This page collects calculated outward shift of the neighbours, maximum shift of a host atom and defect formation energy for 10 point defects in crystals that contain copper. The calculations used PET-OMat-S as implemented in UPET 0.3.1.

```json
[
  {"crystal": "MgCu", "crystal structure": "P4mm", "defect": "Mg-on-Cu antisite (13-fold site), cell of 24 atoms", "mean outward shift of neighbours (Å)": 0.074, "max. shift of a host atom (Å)": 0.11, "defect formation energy (eV)": 0.369},
  {"crystal": "FeCu2GeS4", "crystal structure": "I-42m", "defect": "Fe-on-Ge antisite, cell of 32 atoms", "mean outward shift of neighbours (Å)": -0.021, "max. shift of a host atom (Å)": 0.07, "defect formation energy (eV)": 0.396},
  {"crystal": "NiCuSe2", "crystal structure": "P3m1", "defect": "Ni vacancy (next to 3 Ni and 3 Se), cell of 35 atoms", "mean outward shift of neighbours (Å)": 0.079, "max. shift of a host atom (Å)": 0.18, "defect formation energy (eV)": 0.442},
  {"crystal": "KCuH3", "crystal structure": "I4/mcm", "defect": "Cu vacancy, cell of 29 atoms", "mean outward shift of neighbours (Å)": 0.627, "max. shift of a host atom (Å)": 1.05, "defect formation energy (eV)": 0.556},
  {"crystal": "CoCu2SiS4", "crystal structure": "I-42m", "defect": "Si-on-Cu antisite, cell of 32 atoms", "mean outward shift of neighbours (Å)": -0.068, "max. shift of a host atom (Å)": 0.11, "defect formation energy (eV)": 1.449},
  {"crystal": "Fe2Co3Cu3", "crystal structure": "P4mm", "defect": "Co vacancy (next to 4 Co, 4 Cu and 4 Fe), cell of 31 atoms", "mean outward shift of neighbours (Å)": -0.018, "max. shift of a host atom (Å)": 0.04, "defect formation energy (eV)": 1.492},
  {"crystal": "AlCuPt2", "crystal structure": "P4/mmm", "defect": "Pt vacancy, cell of 31 atoms", "mean outward shift of neighbours (Å)": -0.051, "max. shift of a host atom (Å)": 0.07, "defect formation energy (eV)": 1.972},
  {"crystal": "Al4CuPt", "crystal structure": "R-3m", "defect": "Al vacancy (10-fold site), cell of 23 atoms", "mean outward shift of neighbours (Å)": 0.003, "max. shift of a host atom (Å)": 0.11, "defect formation energy (eV)": 2.154},
  {"crystal": "AlInCu2Se4", "crystal structure": "P-3m1", "defect": "In vacancy, cell of 31 atoms", "mean outward shift of neighbours (Å)": 0.019, "max. shift of a host atom (Å)": 0.68, "defect formation energy (eV)": 2.706},
  {"crystal": "CuAgPO4", "crystal structure": "P2_1/c", "defect": "Ag-on-P antisite, cell of 28 atoms", "mean outward shift of neighbours (Å)": 0.471, "max. shift of a host atom (Å)": 0.94, "defect formation energy (eV)": 9.184}
]
```

There is a general tendency for the outward shift of the neighbours to be larger in crystals where the maximum shift of a host atom is larger. Compare the Si-on-Cu antisite in CoCu2SiS4 and the Co vacancy in Fe2Co3Cu3: the maximum shift of a host atom of the Si-on-Cu antisite in CoCu2SiS4 is larger (0.11 Å against 0.04 Å), while its outward shift of the neighbours of -0.068 Å is smaller than the -0.018 Å of the Co vacancy in Fe2Co3Cu3. The largest maximum shift of a host atom in the table belongs to the Cu vacancy in KCuH3 (1.05 Å), the smallest to the Co vacancy in Fe2Co3Cu3 (0.04 Å).

Only neutral defects are considered. Their energies assume atoms are exchanged with the pure elements.